Crystals of space group P-3m1: shear modulus, mean nearest-neighbour distance, elastic constant C44 and elastic constant C11

For each of 17 crystals of space group P-3m1, the table gives shear modulus, mean nearest-neighbour distance, elastic constant C44 and elastic constant C11. These are SevenNet-0 results obtained with SevenNet.

| crystal | shear modulus (GPa) | mean nearest-neighbour distance (Å) | C44 (GPa) | C11 (GPa) |
|---|---|---|---|---|
| SnPb2Se3 | 18.41 | 3.08 | 32.25 | 67 |
| Cu5Au3Sb8 | 11.90 | 2.70 | 11.48 | 101 |
| Co2NiRu3 | 40.03 | 2.48 | 34.51 | 325 |
| Bi2O3 | 23.10 | 2.41 | 38.76 | 156 |
| Ni3RuSi2 | 24.69 | 2.38 | 47.66 | 281 |
| Ni2IrSi6 | 8.75 | 2.35 | 10.20 | 167 |
| CoNiAsP | 31.39 | 2.32 | 37.67 | 237 |
| Zr3CN2 | 114.35 | 2.31 | 125.56 | 382 |
| ZrHfN2 | 106.29 | 2.28 | 100.46 | 388 |
| Mo4BP2C | 60.51 | 2.26 | 85.06 | 334 |
| Sr3Hf2TaO9 | 72.59 | 2.21 | 90.31 | 250 |
| LiTl2FeF6 | 5.25 | 2.19 | 1.12 | 39 |
| Ti6C5N | 152.68 | 2.15 | 174.02 | 470 |
| CrWMo2N4 | 84.04 | 2.14 | 56.98 | 443 |
| CrW2MoN4 | 68.54 | 2.14 | 25.87 | 547 |
| VWN2 | 136.38 | 2.12 | 119.00 | 571 |
| LaSc2TiO6 | 37.12 | 2.11 | 61.97 | 194 |

Crystals with a higher elastic constant C11 mostly have a higher shear modulus as well. One exception: CrW2MoN4, with elastic constant C11 547 GPa, has a shear modulus of 68.54 GPa, while Zr3CN2, with elastic constant C11 382 GPa, has 114.35 GPa. So CrW2MoN4 has the higher elastic constant C11 but its shear modulus is lower. Elastic constant C11: maximum 571 GPa (VWN2), minimum 39 GPa (LiTl2FeF6). Of the crystals listed, 3 contain tungsten. Their mean elastic constant C11 is 520 GPa, against 242 GPa for the others.